**Crystals that contain magnesium: minimum direct gaps**

We calculated minimum direct gaps for 8 crystals that contain magnesium with G0W0@PBE, using VASP. The table gives the results. The underlying structures come from a prior relaxation with PBE. The mean atomic mass column follows directly from each formula and was not calculated.

```
crystal    structure  mean atomic mass (u)  minimum direct gap (eV)
MgF2            Imma                 20.77                    11.08
MgCO3           R-3c                 16.86                     8.77
Mg2ZnO3        P-3m1                 27.00                     4.95
CaMgS2          R-3m                 32.13                     4.92
MgScGaO4         R3m                 29.00                     4.84
MgSiN2           R3m                 20.10                     3.01
MgZnCdTe3       P3m1                 97.48                     1.71
Mg5Te3Se2       C2/m                 66.23                     1.69
```

MgF2 has the largest minimum direct gap in the table, 11.08 eV. The smallest minimum direct gap, 1.69 eV, belongs to Mg5Te3Se2. In most cases, the minimum direct gap decreases as the mean atomic mass increases. The trend does not hold for Mg2ZnO3 and MgSiN2. With 27.00 u against 20.10 u, the mean atomic mass of Mg2ZnO3 is higher, while its minimum direct gap, 4.95 eV against 3.01 eV, is larger.